The table lists the surface energy and mean nearest-neighbour distance of 12 films that contain molybdenum, calculated with PET-OMat-S in UPET.

| crystal | crystal structure | film | surface energy (J/m²) | mean nearest-neighbour distance (Å) |
|---|---|---|---|---|
| TaWMo2Si8(010) | Cmm2 | 7.9 Å | 2.096 | 2.54 |
| CdMoSnO6(11-20) | P312 | 5.3 Å | 0.747 | 1.89 |
| WMoSi3Ge(110) | P4mm | 6.8 Å | 1.849 | 2.57 |
| MnMo(100) | Cmmm | 7.8 Å | 2.751 | 2.52 |
| W2Mo3(100) | C2/m | 19.2 Å | 2.971 | 2.67 |
| Hf2Mo2CN(100) | Cmmm | 7.0 Å | 1.750 | 2.12 |
| VNi4Mo(110) | C2/m | 4.9 Å | 2.822 | 2.43 |
| Ta6Mo(001) | C2/m | 14.5 Å | 2.690 | 2.77 |
| Mo2N(10-11) | R-3m | 7.3 Å | 2.075 | 2.08 |
| MoO2(001) | P4_2/mnm | 8.0 Å | 1.720 | 1.92 |
| CrMo3N4(10-10) | P-3m1 | 7.4 Å | 1.713 | 2.08 |
| TaWMoP3(010) | Amm2 | 4.9 Å | 2.104 | 2.44 |

As a rule, a higher surface energy goes with a larger mean nearest-neighbour distance, though not in every case. The tendency does not hold for VNi4Mo(110) and WMoSi3Ge(110). The surface energy of VNi4Mo(110), 2.822 J/m², is higher than that of WMoSi3Ge(110), 1.849 J/m², but its mean nearest-neighbour distance, 2.43 Å, is smaller than the 2.57 Å of WMoSi3Ge(110). The surface energy ranges from 0.747 J/m² for CdMoSnO6(11-20) to 2.971 J/m² for W2Mo3(100).